Computed maximum shift of a host atom, outward shift of the neighbours and defect formation energy for point defects in crystals that contain silicon

This table collects the maximum shift of a host atom, outward shift of the neighbours and defect formation energy of 10 point defects in crystals that contain silicon. Each value was calculated in UPET 0.3.1 with PET-OMAD-S.

| crystal | crystal structure | defect | max. shift of a host atom (Å) | mean outward shift of neighbours (Å) | defect formation energy (eV) |
|---|---|---|---|---|---|
| Si4Ge3C | P-43m | C-on-Ge antisite, cell of 32 atoms | 0.37 | -0.37 | 0.83 |
| SiC | P6_3mc | Si-on-C antisite (site 1 of 2), +3.6% biaxial strain in the (0001) plane, cell of 32 atoms | 0.26 | 0.23 | 2.65 |
| SiSn3 | P-4m2 | Si-on-Sn antisite (next to 4 Sn), cell of 32 atoms | 0.17 | -0.17 | -0.11 |
| Nb10Si6C | P-31m | Si-on-Nb antisite (site 1 of 3), cell of 34 atoms | 0.14 | -0.03 | 1.29 |
| TiTaSi4 | F222 | Ti vacancy, cell of 35 atoms | 0.12 | -0.03 | 3.96 |
| MgIr2Si | Heusler | Si-on-Ir antisite, cell of 32 atoms | 0.08 | 0.04 | 2.21 |
| Si7Ge | R3 | Si-on-Ge antisite, cell of 32 atoms | 0.06 | -0.05 | -0.17 |
| SiGe3 | C2/m | Si-on-Ge antisite (next to 2 Ge and 2 Si), cell of 32 atoms | 0.04 | -0.04 | 0.03 |
| Si11Ge5 | Pm | Si-on-Ge antisite (site 2 of 5), cell of 32 atoms | 0.04 | -0.03 | -0.05 |
| SiGe | P3m1 | Si-on-Ge antisite (next to 4 Ge), cell of 54 atoms | 0.04 | -0.04 | -0.03 |

Crystals with a higher defect formation energy tend to have a larger outward shift of the neighbours as well. The trend does not hold for the C-on-Ge antisite in Si4Ge3C and the Si-on-Ge antisite in Si11Ge5. Although the defect formation energy of the C-on-Ge antisite in Si4Ge3C is higher, at 0.83 eV compared with -0.05 eV, its outward shift of the neighbours is smaller: -0.37 Å against -0.03 Å. Likewise, the Ti vacancy in TiTaSi4 has a higher defect formation energy than the Si-on-Ir antisite in MgIr2Si (3.96 eV versus 2.21 eV), while its outward shift of the neighbours is smaller, at -0.03 Å against 0.04 Å. With 0.23 Å, the outward shift of the neighbours of the Si-on-C antisite in SiC is the largest in the table. That of the C-on-Ge antisite in Si4Ge3C, -0.37 Å, is the smallest.